Each row holds one of 12 crystals of space group Fm-3m. The columns give the formation energy and mean nearest-neighbour distance, calculated with SevenNet-l3i5 in SevenNet 0.13.0.

| crystal | formation energy (eV/atom) | mean nearest-neighbour distance (Å) |
|---|---|---|
| Cs3LaBr6 | -1.96 | 3.293 |
| Tl2SnI6 | -0.57 | 3.164 |
| Fe3W | -0.01 | 2.540 |
| YF3 | -3.82 | 2.421 |
| Cs3AlF6 | -3.19 | 2.254 |
| TaPb2BiO6 | -1.63 | 2.233 |
| Ba2LiAgF6 | -3.00 | 2.208 |
| Ba2ZrTiO6 | -3.16 | 2.204 |
| Sr2ZrTiO6 | -3.17 | 2.165 |
| ZnRePb2O6 | -1.30 | 2.132 |
| Cs2LiAlH6 | -0.18 | 2.117 |
| CaZrTi2O6 | -2.69 | 2.101 |

Among these crystals, the formation energy is highest for Fe3W (-0.01 eV/atom). It is lowest for YF3 (-3.82 eV/atom). Knowing the formation energy of a crystal here gives no clear hint about its mean nearest-neighbour distance.